### Fermi velocity and lattice parameter a for a set of crystals with the bcc structure

All values in the table are calculated. They cover the Fermi velocity and lattice parameter a of 6 crystals with the bcc structure and come from PBE+D3(BJ) runs in CP2K 2026.2.

| crystal | mean Fermi velocity (×10⁵ m/s) | a (Å) |
|---|---|---|
| Cs | 6.3 | 6.149 |
| Mg | 12.8 | 3.552 |
| Ca | 4.0 | 4.371 |
| Na | 11.0 | 4.114 |
| Sb | 14.7 | 3.759 |
| Ba | 3.5 | 4.981 |

On the whole, the lattice parameter a is smaller where the Fermi velocity is higher. The tendency does not hold for Cs against Ca: the Fermi velocity is higher for Cs (6.3 ×10⁵ m/s against 4.0 ×10⁵ m/s), whereas its lattice parameter a is larger (6.149 Å against 4.371 Å). The lattice parameter a ranges from 3.552 Å for Mg to 6.149 Å for Cs.